Calculated formation energy and Poisson's ratio of crystals with the antifluorite structure

Using VASP at the PBE level, the formation energy and Poisson's ratio were computed for 10 crystals with the antifluorite structure, and the table below reports them.

| crystal | formation energy (eV/atom) | Poisson's ratio |
|---|---|---|
| Ir2Sb | 0.161 | 0.3570 |
| Hg2Sn | 0.072 | 0.4763 |
| Mg2Pb | -0.065 | 0.2601 |
| Hf2Co | -0.096 | 0.4096 |
| Ga2Au | -0.242 | 0.3919 |
| Ir2P | -0.401 | 0.3481 |
| Co2P | -0.586 | 0.2901 |
| Na2S | -1.073 | 0.2355 |
| Li2S | -1.354 | 0.1827 |
| Li2O | -1.867 | 0.1724 |

Of the crystals in the table, Ir2Sb has the highest formation energy, at 0.161 eV/atom, and Li2O the lowest formation energy, at -1.867 eV/atom. Across the table, crystals with a higher formation energy mostly have a higher Poisson's ratio as well, although the link is not strict. Not every pair fits the tendency. The formation energy of Ir2Sb (0.161 eV/atom) is higher than that of Hf2Co (-0.096 eV/atom), but the Poisson's ratio of Ir2Sb, 0.3570, is lower than the 0.4096 found for Hf2Co.